# Sheets that contain lead: layer spacing and minimum direct gap

The table gives layer spacing and minimum direct gap for 7 sheets that contain lead, calculated with LDA in CP2K 2026.2.

\begin{tabular}{lrr}
\hline
crystal & layer spacing (Å) & minimum direct gap (eV) \\
\hline
PbBi2Te4 & 13.78 & 0.54 \\
PbSb2Te4 & 13.65 & 0.36 \\
ZnPbTe2 & 8.33 & 1.27 \\
TiPbI3Cl3 & 5.92 & 1.12 \\
PbO & 5.79 & 2.57 \\
Sn3PbO4 & 4.77 & 1.81 \\
SnPbO2 & 4.71 & 1.80 \\
\hline
\end{tabular}

Layer spacing and minimum direct gap tend to move in opposite directions in this table. An exception is PbO. Its layer spacing, 5.79 Å, is larger than that of SnPbO2, 4.71 Å, but its minimum direct gap, 2.57 eV, is larger than the 1.80 eV of SnPbO2. PbBi2Te4 has the largest layer spacing in the table, 13.78 Å. The smallest belongs to SnPbO2, with 4.71 Å.